We consider 9 crystals of space group P4/mmm that contain nitrogen. Their elastic constant C33 and density, given in the table, are results of MACE-MPA-0 calculations carried out in MACE 0.3.16.

```
crystal    C33 (GPa)  density (g/cm³)
Li5TiAs2N      160.8            3.261
LaMgNO         193.9            5.336
Y2PN           235.3            4.861
DyYN2          316.3            7.837
GaCo6PdN2      347.5            8.850
ZrCrCN         419.9            6.588
TaMoN2         509.7           11.817
HfTiCN         573.1            9.509
VWN2           618.0           11.709
```

A general tendency may be observed here: the higher the density, the higher, as a rule, the elastic constant C33. The tendency does not hold in every case. Compare LaMgNO and Y2PN: the former has the higher density (5.336 g/cm³ against 4.861 g/cm³), but its elastic constant C33 is lower (193.9 GPa against 235.3 GPa). Of the crystals in the table, TaMoN2 has the highest density, at 11.817 g/cm³, and Li5TiAs2N the lowest, at 3.261 g/cm³. Calculations of this kind leave open whether every one of these crystals can be made, and some of them exist only on paper.